**Calculated electron affinity, ionisation energy and band gap of films that contain sulfur**

Calculated values of electron affinity, ionisation energy and band gap are tabulated for 11 films that contain sulfur. The method is WC and the program SIESTA. Structural relaxation had been carried out beforehand with PBEsol.

| crystal | crystal structure | film | electron affinity (eV) | ionisation energy (eV) | band gap (eV) |
|---|---|---|---|---|---|
| Na2SO4(001) | Fddd | 12.3 Å | 1.8 | 6.85 | 5.05 |
| ZnBe3Se2S2(11-20) | R3m | 3.6 Å | 2.8 | 6.62 | 3.78 |
| Mg2Zn3S5(11-20) | R3m | 3.9 Å | 2.9 | 6.40 | 3.50 |
| MgCdSeS(11-20) | R3m | 4.2 Å | 3.4 | 6.30 | 2.87 |
| ZnCd2SeS2(100) | Imm2 | 4.1 Å | 3.5 | 5.99 | 2.50 |
| AgAuS(100) | Cmcm | 4.5 Å | 2.8 | 5.10 | 2.32 |
| ZnCd3Se3S(010) | Cm | 6.2 Å | 3.8 | 5.95 | 2.12 |
| CdHgTeS(11-20) | P3m1 | 8.7 Å | 3.9 | 5.30 | 1.44 |
| KBiS2(11-20) | – | 10 Å, K at the surface | 3.0 | 4.22 | 1.17 |
| HgS(110) | zinc blende | 10.4 Å | 4.5 | 5.31 | 0.77 |
| ZrHgS3(11-20) | R-3c | 6.6 Å | 5.2 | 5.92 | 0.68 |

Of all the entries, Na2SO4(001) has the highest ionisation energy, at 6.85 eV. The lowest is that of KBiS2(11-20), at 4.22 eV. On the whole, the ionisation energy is higher where the band gap is larger. Compare AgAuS(100) with ZrHgS3(11-20): the band gap is 2.32 eV and 0.68 eV respectively, so AgAuS(100) has the larger band gap, yet its ionisation energy is lower (5.10 eV against 5.92 eV). Crystals that contain zinc (4 of them) have an average ionisation energy of 6.24 eV, and the others one of 5.57 eV.